## Films with (11-20) faces: calculated minimum direct gap, electron affinity and ionisation energy

Listed below are the minimum direct gap, electron affinity and ionisation energy of 16 films with (11-20) faces, as calculated using WC and the SIESTA code. The crystal structures had previously been relaxed with PBEsol.

```
crystal            crystal structure              film  minimum direct gap (eV)  electron affinity (eV)  ionisation energy (eV)
CdGeN2(11-20)                   P3m1             6.6 Å                      0.3                     4.9                   5.140
GaInN2(11-20)                   P3m1             5.0 Å                      0.7                     4.6                   5.219
LiNbO3(11-20)                    R3c             7.7 Å                      2.8                     4.3                   7.062
GaN(11-20)                  wurtzite             8.0 Å                      1.8                     4.0                   5.802
VGaC2(11-20)                  P6_3mc             4.9 Å                      0.5                     3.9                   4.299
GaIn4As5(11-20)                  R3m             8.5 Å                      1.0                     3.9                   4.916
Ga3AlAs4(11-20)                 P3m1            10.0 Å                      1.5                     3.8                   5.155
GaAs(11-20)                 wurtzite             8.0 Å                      1.7                     3.7                   5.172
Al4GaAs2P3(11-20)                R3m             3.9 Å                      2.1                     3.7                   5.670
GaAlAs2(11-20)                  P3m1             4.0 Å                      2.0                     3.6                   5.524
AlGa2P2N(11-20)                 P3m1             3.6 Å                      2.3                     3.5                   5.692
Pb2SeS(11-20)                   R-3m             8.5 Å                      1.2                     3.4                   4.535
Ge(11-20)                   P6_3/mmc  12.0 Å, H-capped                      1.1                     3.3                   4.269
Y2CoAgSb2(11-20)                 R3m             4.6 Å                      0.3                     3.0                   3.252
Sc3InN4(11-20)                  R-3m             8.0 Å                      0.5                     3.0                   3.434
ScAlN2(11-20)                   R-3m             6.1 Å                      1.7                     2.5                   3.680
```

For most of the crystals, a larger minimum direct gap goes together with a higher ionisation energy. Not all crystals follow this pattern. The minimum direct gap is larger for ScAlN2(11-20) (1.7 eV) than for GaInN2(11-20) (0.7 eV), whereas the ionisation energy of ScAlN2(11-20) (3.680 eV) is lower than that of GaInN2(11-20) (5.219 eV).